For 8 crystals of space group R-3m, the minimum optical phonon frequency, mean nearest-neighbour distance and density were calculated with SevenNet-0+D3(BJ) using SevenNet, and the results are collected below.

| crystal | min. optical phonon at Γ (cm⁻¹) | mean nearest-neighbour distance (Å) | density (g/cm³) |
|---|---|---|---|
| KNa4LiSb2 | 47 | 3.03 | 2.8 |
| Cs2CdS2O6 | 67 | 1.91 | 4.7 |
| KNaF2 | 131 | 2.44 | 2.7 |
| ZrRuN2 | -168 | 2.20 | 8.6 |
| CsNaF2 | 79 | 2.59 | 4.2 |
| RbNaF2 | 104 | 2.50 | 3.6 |
| Bi2Te2Se | 33 | 3.06 | 7.9 |
| SrZr2Nb2Pb2O12 | -147 | 2.15 | 6.4 |

A higher density tends to come with a lower minimum optical phonon frequency in this table. CsNaF2 does not fit this tendency. Its density is higher than that of KNa4LiSb2 (4.2 g/cm³ against 2.8 g/cm³), yet its minimum optical phonon frequency is higher (79 cm⁻¹ against 47 cm⁻¹). In the series KNaF2 131 cm⁻¹, RbNaF2 104 cm⁻¹, CsNaF2 79 cm⁻¹, only one element changes, moving down its group, and the minimum optical phonon frequency goes down at every step.

Negative entries in the phonon table are how imaginary frequencies are written here. Where one appears, the structure is not stable as given.